Below, the table shows the elastic constant C13, maximum zone-centre phonon frequency without LO shift and longitudinal speed of sound of 17 crystals that contain manganese, as we calculate them with MACE-MPA-0 in MACE 0.3.16.

| crystal | structure | C13 (GPa) | max. phonon at Γ, no LO shift (cm⁻¹) | longitudinal speed of sound (km/s) |
|---|---|---|---|---|
| MnZnAlCu | P4mm | 110 | 297.67 | 5.3 |
| TiMnCu2S4 | I-42m | 61 | 371.18 | 4.9 |
| Ti2MnCdO6 | R3 | 103 | 673.19 | 6.9 |
| NbMnP2 | P-3m1 | 112 | 324.43 | 6.7 |
| MnAlCdCu | P4mm | 89 | 270.37 | 4.7 |
| Mn2AlGaSn2 | P4mm | 45 | 241.33 | 4.1 |
| TiMnBiAs | P3m1 | 54 | 212.36 | 3.9 |
| Mn6PdIr | P-6m2 | -28 | 217.74 | 3.9 |
| Mn6PtIr | P-6m2 | 0 | 206.30 | 4.3 |
| MnFeNiPt | R3m | 65 | 253.33 | 4.3 |
| La4MnFe3Si4 | P-4m2 | 31 | 339.11 | 3.7 |
| MnFe2Pd | P-6m2 | 62 | 215.83 | 4.6 |
| MgMnSe2 | R3m | 31 | 258.57 | 4.2 |
| MnAl2Mo3 | P4mm | 137 | 312.55 | 6.1 |
| Mn2Ni3Pd3 | P-4m2 | 125 | 229.66 | 5.2 |
| MnCdSn2O6 | R3 | 87 | 578.16 | 5.6 |
| Mn2Fe5 | R-3m | -12 | 195.94 | 4.3 |

Crystals with a higher elastic constant C13 tend to have a higher longitudinal speed of sound as well. TiMnBiAs does not follow this trend. Its elastic constant C13 is higher than that of Mn2Fe5 (54 GPa against -12 GPa), but its longitudinal speed of sound is lower (3.9 km/s against 4.3 km/s).

The same happens with Mn2AlGaSn2 and Mn6PtIr. Mn2AlGaSn2 has the higher elastic constant C13, at 45 GPa compared with 0 GPa for Mn6PtIr, but its longitudinal speed of sound is lower, at 4.1 km/s against 4.3 km/s. At 6.9 km/s, the longitudinal speed of sound of Ti2MnCdO6 is the highest longitudinal speed of sound in the table. The lowest longitudinal speed of sound belongs to La4MnFe3Si4, with 3.7 km/s. If we split the table, the 3 crystals that contain cadmium reach a mean longitudinal speed of sound of 5.7 km/s, and the rest reach 4.7 km/s. MnZnAlCu and NbMnP2 have nearly the same elastic constant C13 (110 GPa and 112 GPa), but their longitudinal speeds of sound differ clearly (5.3 km/s and 6.7 km/s).